Minimum direct gaps for a set of crystals of space group Imm2

For 14 crystals of space group Imm2 I calculated the minimum direct gaps with GLLB-SC, running the calculations in GPAW 26.7.0. The table lists the results. All structures come from an earlier relaxation with PBEsol, and I used them as they were. Unlike the other columns, the mean atomic mass needs no calculation beyond the formula.

| crystal | minimum direct gap (eV) | mean atomic mass (u) |
|---|---|---|
| Al2GaSb3 | 1.65 | 81.5 |
| Al2GaAs3 | 2.56 | 58.1 |
| Al2InAs3 | 2.10 | 65.6 |
| Ga5As3P2 | 1.74 | 63.5 |
| Cd5TeSe2S2 | 1.07 | 91.2 |
| Ga3As2P | 1.64 | 65.0 |
| GaIn2AsP2 | 1.27 | 72.7 |
| Al2BAs3 | 1.63 | 48.3 |
| CaZn2SeS2 | 3.63 | 52.3 |
| Si7Sn3 | 0.76 | 55.3 |
| Al2GaP3 | 3.02 | 36.1 |
| Al2InSb3 | 1.73 | 89.0 |
| Si3Ge2Sn | 0.60 | 58.0 |
| Zn5TeSe2S2 | 1.75 | 67.7 |

In this table I see no clear relation between the minimum direct gap and the mean atomic mass. The minimum direct gap falls at each step along Al2GaP3 3.02 eV, Al2GaAs3 2.56 eV, Al2GaSb3 1.65 eV, where one element moves down its group.